The table below lists the surface energy and maximum atomic spin moment of 8 films with (110) faces that contain cobalt, calculated with PBEsol in GPAW 26.7.0.

```
crystal,crystal structure,film,surface energy (J/m²),max. spin moment of an atom (μB)
Co(110),fcc,3.7 Å,2.936,1.90
Co3Pd(110),Pmmm,6.2 Å,2.140,1.87
Al2CoIr(110),P4/mmm,4.1 Å,2.416,0.91
FeCo2NiB2(110),Fmm2,3.6 Å,2.777,2.56
BeCoNiGe(110),F-43m,7.7 Å,1.586,0.00
CoNiB(110),Fmmm,3.6 Å,2.851,1.19
Fe5Co2(110),C2/m,11.5 Å,2.971,2.71
ZrGaCo2(110),Heusler,8.5 Å,1.978,0.00
```

As a rule, though not in every case, the maximum atomic spin moment is larger where the surface energy is higher. For Co(110) and FeCo2NiB2(110) the pattern is reversed: Co(110) has the higher surface energy (2.936 J/m² vs 2.777 J/m²) but the smaller maximum atomic spin moment (1.90 μB vs 2.56 μB).